### Crystals of three elements: band gap and density

Using VASP and the r2SCAN+rVV10 method, we computed the band gap and density for 8 crystals of three elements, and the table gathers them in one place.

```json
[
  {"crystal": "Sc2AlN3", "structure": "Immm", "band gap (eV)": 0.854, "density (g/cm³)": 4.217},
  {"crystal": "PdMoSe4", "structure": "P2/m", "band gap (eV)": 0.000, "density (g/cm³)": 6.782},
  {"crystal": "Ga2SeS", "structure": "P-6m2", "band gap (eV)": 1.632, "density (g/cm³)": 4.502},
  {"crystal": "NbMo2Si6", "structure": "C222", "band gap (eV)": 0.000, "density (g/cm³)": 6.127},
  {"crystal": "YScN2", "structure": "P4/mmm", "band gap (eV)": 0.409, "density (g/cm³)": 5.133},
  {"crystal": "Lu3ScSb4", "structure": "Pm-3m", "band gap (eV)": 0.000, "density (g/cm³)": 8.072},
  {"crystal": "Na8S3O", "structure": "Pm-3m", "band gap (eV)": 2.675, "density (g/cm³)": 2.030},
  {"crystal": "NaBiS2", "structure": "P4/mmm", "band gap (eV)": 0.000, "density (g/cm³)": 5.466}
]
```

There is a general tendency in the table for a higher density to go along with a smaller band gap. The tendency does not hold everywhere. Compared with Sc2AlN3, Ga2SeS has a higher density (4.502 g/cm³ against 4.217 g/cm³) but a larger band gap (1.632 eV against 0.854 eV). If we separate the 3 crystals that contain sulfur from the rest, the mean density comes to 3.999 g/cm³ for that group and 6.066 g/cm³ for the others. The density ranges from 2.030 g/cm³ for Na8S3O up to 8.072 g/cm³ for Lu3ScSb4.